I ran PBE calculations in VASP for 12 crystals of the CdI2 type, and the table collects the resulting lattice parameter a, formation energy and product of resistivity and mean free path.

```
crystal  a (Å)  formation energy (eV/atom)  resistivity × mean free path (×10⁻¹⁶ Ω m²)
AgW2      4.64                        0.56                                         8.9
Ta2C      3.12                       −0.65                                        23.0
NiRu2     2.66                        0.14                                         4.4
PtTe2     4.09                       −0.39                                        19.4
IrRu2     2.70                        0.02                                         4.3
CaSi2     3.89                       −0.36                                        35.1
IrTe2     3.98                       −0.26                                        13.7
Ga2Cu     2.99                       −0.01                                         8.4
CoRu2     2.65                        0.18                                         4.1
Co2Cu     2.50                        0.07                                         7.7
Ag2O      3.20                        0.01                                        11.1
Nb2C      3.14                       −0.56                                        22.2
```

Of all the entries, CaSi2 comes out with the largest product of resistivity and mean free path (35.1 ×10⁻¹⁶ Ω m²) and CoRu2 with the smallest (4.1 ×10⁻¹⁶ Ω m²). Crystals with a larger product of resistivity and mean free path tend to have a lower formation energy, though this is a tendency rather than a strict rule. An example that does not fit is AgW2 against IrRu2: 8.9 ×10⁻¹⁶ Ω m² against 4.3 ×10⁻¹⁶ Ω m² in product of resistivity and mean free path, but 0.56 eV/atom against 0.02 eV/atom in formation energy, so the formation energy of AgW2 is higher. The 3 crystals that contain ruthenium have a mean product of resistivity and mean free path of 4.3 ×10⁻¹⁶ Ω m², while the rest average 16.6 ×10⁻¹⁶ Ω m².